## Point defects in crystals that contain gallium: change in volume per atom and distance to the site's neighbours

For 11 point defects in crystals that contain gallium, the change in volume per atom and distance to the site's neighbours given here were calculated with SevenNet-l3i5, using SevenNet 0.13.0.

```
crystal	crystal structure	defect	change in volume (%)	mean distance to neighbours (Å)
Al3GaIn2N6	Cm	O-doped, cell of 36 atoms	0.438	2.076
GaIn2N3	P3m1	8.33% Pb	0.867	2.222
Al7Ga	Cmmm	Sn-doped, cell of 32 atoms	2.074	2.993
Al2Ga4As3P3	Pm	Si-doped, cell of 24 atoms	1.251	2.429
ScZnGaO4	R3m	F-doped, cell of 28 atoms	1.650	2.295
GaInP2	R3m	25% Ge	3.519	2.596
Ga4SbP3	P-43m	Ge-doped, cell of 32 atoms	0.663	2.463
AlGa3Sb4	P3m1	6.25% Sn	-0.232	2.694
GaInAsP	Pmm2	25% Sn	0.310	2.636
Al4Ga2As5P	P3m1	Ge-doped, cell of 36 atoms	0.425	2.479
Ga3AlAs4	Pm-3m	Cd-doped, cell of 32 atoms	1.561	2.836
```

The distance to the site's neighbours ranges from 2.076 Å for O-doped Al3GaIn2N6 to 2.993 Å for Sn-doped Al7Ga. For the crystals listed, the change in volume per atom and the distance to the site's neighbours appear to be unrelated in any clear way.